Crystals that contain molybdenum: elastic constant C12 and shear modulus

For 7 crystals that contain molybdenum, we calculated the elastic constant C12 and shear modulus with SevenNet-l3i5 in SevenNet 0.13.0, and the results are listed in the table.

| crystal | C12 (GPa) | shear modulus (GPa) |
|---|---|---|
| Al10WMo (P312) | 114 | 34 |
| TiCoAuMo (P4mm) | 158 | 35 |
| TiCo4Mo (F-43m) | 204 | 92 |
| TiMoN2 (P6_3/mmc) | 228 | 90 |
| TiMoN (P3m1) | 185 | 88 |
| ZrWMo2N4 (P-3m1) | 306 | 98 |
| Ta3Mo3C2N (P3) | 194 | 82 |

You will see that elastic constant C12 and shear modulus tend to rise together: where the elastic constant C12 is higher, the shear modulus is mostly higher as well. The tendency does not hold everywhere. Take TiMoN2 and TiCo4Mo: TiMoN2 has the higher elastic constant C12, 228 GPa against 204 GPa, but its shear modulus of 90 GPa is lower than the 92 GPa of TiCo4Mo. It helps to group the crystals. Those that contain nitrogen, 4 in all, have a mean shear modulus of 90 GPa, while the others come to 54 GPa. A word of caution: whether all of these crystals can be made is not something these calculations reveal. Some exist only on paper.